Table of computed distance to the site's neighbours and change in volume per atom for point defects in crystals that contain sulfur

We report the distance to the site's neighbours and change in volume per atom of 7 point defects in crystals that contain sulfur. Every value results from a calculation with rev-vdW-DF2 in VASP 6.6.1.

```
crystal    crystal structure                      defect  mean distance to neighbours (Å)  change in volume (%)
Mo4Te5S3                P3m1  Se-doped, cell of 36 atoms                            2.553                −0.774
Mo2TeSe2S               P3m1                    12.5% Br                            2.671                 0.614
Pt2Se3S                 P3m1                    16.7% Br                            2.719                 2.459
Sn2Se3S               P2_1/m                      25% In                            2.741                −3.693
Mo2Te3S                 P3m1                    16.7% Sb                            2.840                −1.394
PtSnSe2S2               P3m1  Bi-doped, cell of 24 atoms                            3.070                 1.615
Sn3Se4S2               P-3m1   I-doped, cell of 36 atoms                            3.070                 1.663
```

Across the table, the distance to the site's neighbours gives no clear indication of the change in volume per atom.